For 11 crystals of space group I-42d that contain arsenic I have put together the Poisson's ratio, mean nearest-neighbour distance and elastic constant C12 below. None of these numbers are measured. They come from PBEsol calculations run in the unnamed code.

| crystal | Poisson's ratio | mean nearest-neighbour distance (Å) | C12 (GPa) |
|---|---|---|---|
| AgAsN2 | 0.36 | 1.94 | 125 |
| Ga2AsP | 0.24 | 2.38 | 54 |
| CdSiAs2 | 0.29 | 2.43 | 51 |
| ZnGeAs2 | 0.25 | 2.44 | 50 |
| AlInAs2 | 0.28 | 2.50 | 49 |
| In2AsP | 0.29 | 2.57 | 48 |
| CdGeAs2 | 0.30 | 2.49 | 48 |
| MgSiAs2 | 0.31 | 2.42 | 45 |
| CdSnAs2 | 0.31 | 2.63 | 45 |
| CdPbAs2 | 0.33 | 2.65 | 42 |
| In2BiAs | 0.31 | 2.71 | 36 |

On the whole, the elastic constant C12 goes down as the mean nearest-neighbour distance goes up: where the mean nearest-neighbour distance is larger, the elastic constant C12 is mostly lower. The tendency does not hold for AlInAs2 and MgSiAs2. Although AlInAs2 has a larger mean nearest-neighbour distance (2.50 Å against 2.42 Å), its elastic constant C12 (49 GPa) is higher than that of MgSiAs2 (45 GPa).